# Calculated density and mean nearest-neighbour distance of crystals of space group Pm-3m that contain nitrogen

Calculations with MACE-MPA-0 in MACE were made for 15 crystals of space group Pm-3m that contain nitrogen, and the density and mean nearest-neighbour distance obtained from them are listed below.

```
crystal,density (g/cm³),mean nearest-neighbour distance (Å)
Hf3InN4,12.271,2.286
Cr3PtN,10.811,2.072
Pb3PN,9.068,2.686
Co3InN,8.982,2.078
Cu3RhN,8.849,2.092
InNi3N,8.658,2.102
Cr3SnN,8.174,2.104
VCo3N,7.830,2.011
TiCo3N,7.572,2.025
MnFe3N,7.327,2.041
Cr3GaN,7.122,2.070
Zr3TiN4,6.692,2.271
La4AsN3,6.482,2.782
La4As3N,6.045,3.010
B4P3N,3.258,2.123
```

No clear relation between the density and the mean nearest-neighbour distance appeared in this table. The mean density was 9.970 g/cm³ for the 3 crystals that contain indium and 7.436 g/cm³ for the others. Although Pb3PN and Co3InN hardly differed in density (9.068 g/cm³ against 8.982 g/cm³), they differed clearly in mean nearest-neighbour distance, which was 2.686 Å for Pb3PN and 2.078 Å for Co3InN. The values of the density spanned the range between B4P3N, with 3.258 g/cm³, and Hf3InN4, with 12.271 g/cm³.